# Maximum atomic spin moment and density of states near the Fermi level of films that contain titanium

Listed below are 6 films that contain titanium with their maximum atomic spin moment and density of states near the Fermi level, all calculated with PBE using CP2K 2026.2. All crystal structures had previously been relaxed using PBEsol.

\begin{tabular}{lrrrr}
\hline
crystal & crystal structure & film & max. spin moment of an atom (μB) & DOS within 0.2 eV of the Fermi level (states/eV per atom) \\
\hline
Ti3SO5(110) & – & 10 Å, S at the surface & 0.315 & 0.153 \\
TiCrN2(110) & P4/mmm & 6.2 Å & 3.075 & 0.325 \\
TiCrSb2(11-20) & P-3m1 & 6.1 Å & 3.797 & 0.611 \\
HfTiN2(11-20) & P-6m2 & 7.4 Å & 0.000 & 0.725 \\
Ti2ZnAg(110) & P4/mmm & 6.0 Å & 0.308 & 1.272 \\
Ti5Al3Rh2(110) & – & 10 Å, Rh at the surface & 0.000 & 1.457 \\
\hline
\end{tabular}

As a tendency, the density of states near the Fermi level and the maximum atomic spin moment move in opposite directions. An exception appears when TiCrSb2(11-20) is compared with Ti3SO5(110). With a density of states near the Fermi level of 0.611 states/eV per atom against 0.153 states/eV per atom, TiCrSb2(11-20) has the higher density of states near the Fermi level, while its maximum atomic spin moment (3.797 μB) is larger than that of Ti3SO5(110) (0.315 μB).